Distance to the site's neighbours, density of states near the Fermi level and change in volume per atom of point defects in crystals that contain gallium

The table lists the distance to the site's neighbours, density of states near the Fermi level and change in volume per atom of 14 point defects in crystals that contain gallium, calculated with LDA in CP2K 2026.2.

| crystal | crystal structure | defect | mean distance to neighbours (Å) | DOS within 0.4 eV of the Fermi level (states/eV per atom) | change in volume (%) |
|---|---|---|---|---|---|
| GaIn2Te3 | P-3m1 | Sn-doped, cell of 24 atoms | 3.05 | 0.433 | 2.032 |
| Ga2SbP | R3m | 12.5% Cd | 2.60 | 0.153 | 1.596 |
| Al2Ga4As3N3 | P3m1 | In-doped, cell of 36 atoms | 2.27 | 0.097 | 1.310 |
| GaIn2Te2Se | P3m1 | 12.5% Pb | 3.09 | 0.408 | 1.224 |
| GaIn2SbAs2 | P3m1 | Sn-doped, cell of 24 atoms | 2.63 | 0.144 | 1.076 |
| Ga3Sb2P | P3m1 | 8.33% Ge | 2.55 | 0.181 | 0.765 |
| GaInSbP | P3m1 | 11.1% Sn | 2.66 | 0.215 | 0.448 |
| Ga4As3N | Cm | 16.7% Ge | 2.43 | 0.152 | -0.341 |
| AlGaBiAs | R3m | Zn-doped, cell of 28 atoms | 2.55 | 0.111 | -0.685 |
| AlGaAsN | P3m1 | 12.5% C | 1.92 | 0.102 | -0.703 |
| AlGa2Sb2P | P3m1 | Se-doped, cell of 24 atoms | 2.56 | 0.173 | -0.729 |
| Ga3Sb2As | P3m1 | Zn-doped, cell of 24 atoms | 2.51 | 0.135 | -0.755 |
| GaIn5As3N3 | P31m | 20% Ge | 2.42 | 0.187 | -1.280 |
| Ga3Te4 | Fd-3m | 16.7% Zn | 2.62 | 0.273 | -1.380 |

Of all crystals listed, GaIn2Te2Se with 12.5% Pb has the largest distance to the site's neighbours (3.09 Å), while AlGaAsN with 12.5% C has the smallest distance to the site's neighbours (1.92 Å). A larger distance to the site's neighbours generally goes with a higher density of states near the Fermi level, although not in every case.

The tendency does not hold for Sn-doped GaIn2SbAs2 and GaIn5As3N3 with 20% Ge. Although Sn-doped GaIn2SbAs2 has a larger distance to the site's neighbours, 2.63 Å compared with 2.42 Å, its density of states near the Fermi level of 0.144 states/eV per atom is lower than the 0.187 states/eV per atom of GaIn5As3N3 with 20% Ge. Separating the 3 crystals that contain tellurium from the rest gives mean distance to the site's neighbours values of 2.92 Å and 2.46 Å, respectively.